**Volume per atom and band gap of crystals of space group C2 that contain selenium**

The table lists volume per atom and band gap for 8 crystals of space group C2 that contain selenium, calculated with PBE in VASP.

| crystal | volume per atom (Å³) | band gap (eV) |
|---|---|---|
| Te2Se | 31.98 | 0.37 |
| K2FeCoSe4 | 27.45 | 0.00 |
| GeSe4C | 27.14 | 0.00 |
| Al2Ag2TeSe3 | 26.74 | 1.04 |
| Al2Au2TeSe3 | 26.44 | 0.92 |
| Al2Cu2TeSe3 | 23.66 | 0.81 |
| CoCu2SnSe4 | 23.18 | 0.00 |
| VGaCu4Se8 | 23.06 | 0.00 |

Going down the group in the series Al2Cu2TeSe3 0.81 eV, Al2Ag2TeSe3 1.04 eV, Al2Au2TeSe3 0.92 eV, the band gap shows no consistent direction of change. No clear relation between volume per atom and band gap is seen in this table. Mean band gap: 0.92 eV for the 3 crystals that contain aluminium, 0.07 eV for the remaining crystals.